Density and lattice parameter a computed for crystals of space group P-3m1 that contain nitrogen

Calculations with r2SCAN in GPAW give the density and lattice parameter a of the 14 crystals of space group P-3m1 that contain nitrogen shown in the table. The mean atomic mass is not a result of the calculations. It follows directly from the chemical formula.

| crystal | density (g/cm³) | a (Å) | mean atomic mass (u) |
|---|---|---|---|
| WMo2N3 | 11.568 | 2.845 | 69.63 |
| Mg2CrMoN4 | 5.733 | 2.854 | 31.57 |
| TaMoN2 | 12.198 | 2.884 | 76.23 |
| HfWN2 | 14.892 | 2.928 | 97.59 |
| HfMoN2 | 11.473 | 2.961 | 75.61 |
| YAl5N6 | 4.586 | 2.970 | 25.65 |
| Ti4AlInN2 | 5.468 | 3.024 | 45.16 |
| Ti2CN | 5.130 | 3.033 | 30.44 |
| HfCrN2 | 10.081 | 3.058 | 64.62 |
| Hf4Mo2CN5 | 12.190 | 3.065 | 82.33 |
| Hf4Ta2CN5 | 14.054 | 3.099 | 96.49 |
| Hf4Ti2CN5 | 11.076 | 3.101 | 74.31 |
| TaMo2N3 | 11.104 | 3.115 | 69.15 |
| Hf2TiCN2 | 10.924 | 3.181 | 74.15 |

Within this set, the lattice parameter a does not follow the mean atomic mass in any clear way.